This section reports calculated volume per atom, maximum zone-centre phonon frequency without LO shift and band gap for 12 crystals that contain strontium. All values come from optB88-vdW calculations carried out in CP2K.

```
crystal,volume per atom (Å³),"max. phonon at Γ, no LO shift (cm⁻¹)",band gap (eV)
SrAl2 (cubic Laves),23.81,273.5,0.000
SrPCl (I4mm),29.37,299.6,0.000
Sr2TiO4 (I4/mmm),13.87,549.5,1.952
SrSnO2 (P4mm),17.97,353.1,1.327
SrGa2 (P6/mmm),26.34,240.7,0.000
SrRuN2 (P4/nmm),14.69,694.1,0.000
SrRu2O6 (P-31m),13.89,639.4,0.000
Sr2MoO4 (I4/mmm),14.38,649.8,0.000
SrCaSi (Pnma),29.85,239.0,0.468
Sr2HfO4 (I4/mmm),15.30,610.4,3.815
SrHg2As2 (R-3m),28.36,148.7,0.000
SrSiN2 (P4/nmm),12.95,903.5,0.000
```

In terms of maximum zone-centre phonon frequency without LO shift, SrSiN2 (903.5 cm⁻¹) and SrHg2As2 (148.7 cm⁻¹) mark the two ends of the range. The maximum zone-centre phonon frequency without LO shift and the volume per atom broadly move in opposite directions: entries whose maximum zone-centre phonon frequency without LO shift is higher mostly have a volume per atom that is smaller. SrRuN2 and Sr2TiO4 illustrate an exception: the maximum zone-centre phonon frequency without LO shift of SrRuN2 (694.1 cm⁻¹) is higher than that of Sr2TiO4 (549.5 cm⁻¹), but the volume per atom of SrRuN2 (14.69 Å³) is larger than that of Sr2TiO4 (13.87 Å³).